Each row of the table is one of 7 crystals that contain iridium. The columns give the shear modulus and elastic constant C11. All entries were obtained with SevenNet-l3i5 in SevenNet.

| crystal | structure | shear modulus (GPa) | C11 (GPa) |
|---|---|---|---|
| BaSrIr2O6 | P4/mmm | 50.4 | 218.7 |
| Zr3Al3PdIr2 | P-62m | 25.9 | 219.4 |
| AlCoCuIr | I-4m2 | 42.5 | 238.1 |
| CeIr3B | Pm-3m | 37.6 | 308.9 |
| CoCuAgIr | P3m1 | 62.0 | 309.1 |
| InIrO4 | I4_1md | 54.3 | 338.3 |
| VIr3 | Cu3Au type | 153.2 | 451.8 |

In most pairs of crystals, the one with the higher elastic constant C11 also has the higher shear modulus. An exception appears with CeIr3B and BaSrIr2O6. With 308.9 GPa, CeIr3B has the higher elastic constant C11, while BaSrIr2O6 has 218.7 GPa. The shear modulus of CeIr3B, 37.6 GPa, is lower than the 50.4 GPa of BaSrIr2O6. No crystal in the table exceeds the elastic constant C11 of VIr3, which is 451.8 GPa. None falls below that of BaSrIr2O6, which is 218.7 GPa.